For 15 films with (11-20) faces, the minimum direct gap and ionisation energy were obtained from PBEsol calculations carried out with the unnamed plane-wave code, and the results are collected in the following table.

| crystal | crystal structure | film | minimum direct gap (eV) | ionisation energy (eV) |
|---|---|---|---|---|
| GaAlAs2(11-20) | R3m | 6.0 Å | 0.4 | 5.196 |
| Al2TeC(11-20) | R3m | 10.8 Å | 0.6 | 4.595 |
| BaNiO3(11-20) | P6_3mc | 11.2 Å | 0.7 | 4.711 |
| Ga3In2Sb5(11-20) | R3m | 8.9 Å | 0.9 | 4.574 |
| K2ZnCdBi2(11-20) | P-6m2 | 4.8 Å | 1.0 | 3.623 |
| AlInAs2(11-20) | R3m | 10.4 Å | 1.1 | 5.130 |
| Mg2ZnO3(11-20) | P-3m1 | 7.5 Å | 1.2 | 4.676 |
| CdPb3Te4(11-20) | R-3m | 4.5 Å | 1.2 | 4.928 |
| Ga4SbAsP2(11-20) | R3m | 4.0 Å | 1.7 | 5.281 |
| ZnCdTe2(11-20) | P3m1 | 8.8 Å | 1.8 | 5.389 |
| Al2InAsN2(11-20) | P3m1 | 3.5 Å | 1.9 | 5.588 |
| Mg2TeS(11-20) | P3m1 | 10.7 Å | 2.4 | 5.659 |
| AlGa4P2N3(11-20) | R3m | 3.4 Å | 2.4 | 5.772 |
| Cd2H2BrClO2(11-20) | P3m1 | 3.7 Å | 3.4 | 7.394 |
| Li2HCl(11-20) | R-3m | 8.3 Å | 3.4 | 5.231 |

A higher ionisation energy is usually accompanied by a larger minimum direct gap in this table. An exception is GaAlAs2(11-20) compared with K2ZnCdBi2(11-20). Its ionisation energy is higher: 5.196 eV versus 3.623 eV. Its minimum direct gap is smaller: 0.4 eV versus 1.0 eV. GaAlAs2(11-20) and Li2HCl(11-20) have nearly the same ionisation energy, 5.196 eV and 5.231 eV, yet their minimum direct gaps differ clearly, at 0.4 eV and 3.4 eV.